Computed gap between filled and empty levels and distance to the site's neighbours of point defects in crystals that contain magnesium

In the following table you will find 6 point defects in crystals that contain magnesium together with their gap between filled and empty levels and distance to the site's neighbours. All of these numbers were calculated with r2SCANh in the unnamed code.

| crystal | crystal structure | defect | gap between filled and empty levels (eV) | mean distance to neighbours (Å) |
|---|---|---|---|---|
| Mg2VO3 | Immm | S-doped, cell of 36 atoms | 3.09 | 2.30 |
| BaMgF4 | Cmc2_1 | Cu-doped, cell of 24 atoms | 3.50 | 2.03 |
| MgSiN2 | Pna2_1 | 12.5% Sb | 1.34 | 2.40 |
| Mg3Pb4Se4S3 | R3m | Sb-doped, cell of 42 atoms | 0.00 | 2.98 |
| MgInAg2F7 | Imma | Tl-doped, cell of 44 atoms | 2.54 | 2.16 |
| MgTe | wurtzite | Sn-doped, cell of 48 atoms | 2.48 | 3.07 |

The largest gap between filled and empty levels in the table belongs to Cu-doped BaMgF4, at 3.50 eV, and the smallest to Sb-doped Mg3Pb4Se4S3, at 0.00 eV. As a tendency, the distance to the site's neighbours falls as the gap between filled and empty levels rises in this table. Compare S-doped Mg2VO3 with Tl-doped MgInAg2F7. Although S-doped Mg2VO3 has the larger gap between filled and empty levels, 3.09 eV against 2.54 eV, its distance to the site's neighbours of 2.30 Å is larger than that of Tl-doped MgInAg2F7, 2.16 Å.